Results for crystals that contain sodium: volume per atom, density and band gap

Calculations with r2SCAN in GPAW 26.7.0 gave the volume per atom, density and band gap of the 10 crystals that contain sodium shown below. Mean atomic mass is determined by the formula and was not calculated.

| crystal | structure | volume per atom (Å³) | mean atomic mass (u) | density (g/cm³) | band gap (eV) |
|---|---|---|---|---|---|
| NaGe5 | P-42_1m | 20.699 | 64.36 | 5.163 | 0.0 |
| NaBi2 | cubic Laves | 34.362 | 146.98 | 7.103 | 0.0 |
| NaAuTe | P6_3/mmc | 26.680 | 115.85 | 7.210 | 0.0 |
| NaCSN | R3m | 19.529 | 20.27 | 1.723 | 4.1 |
| NaLiC2 | Imm2 | 15.220 | 13.49 | 1.472 | 3.8 |
| NaGaTeSe | P4mm | 24.579 | 74.82 | 5.055 | 0.0 |
| Na2HgO2 | I4/mmm | 15.406 | 55.71 | 6.005 | 2.1 |
| Cs5Rb6NaO12 | Pmm2 | 23.693 | 58.01 | 4.066 | 1.7 |
| NaSnSb | P6_3mc | 31.758 | 87.82 | 4.592 | 0.2 |
| NaHg2Bi | Heusler | 26.518 | 158.29 | 9.912 | 0.0 |

Crystals with a larger volume per atom tend to have a higher mean atomic mass as well. An exception is NaSnSb. With a larger volume per atom than NaHg2Bi (31.758 Å³ and 26.518 Å³), it has the lower mean atomic mass (87.82 u and 158.29 u). Of all entries, NaBi2 has the largest volume per atom, at 34.362 Å³. NaLiC2 has the smallest, at 15.220 Å³.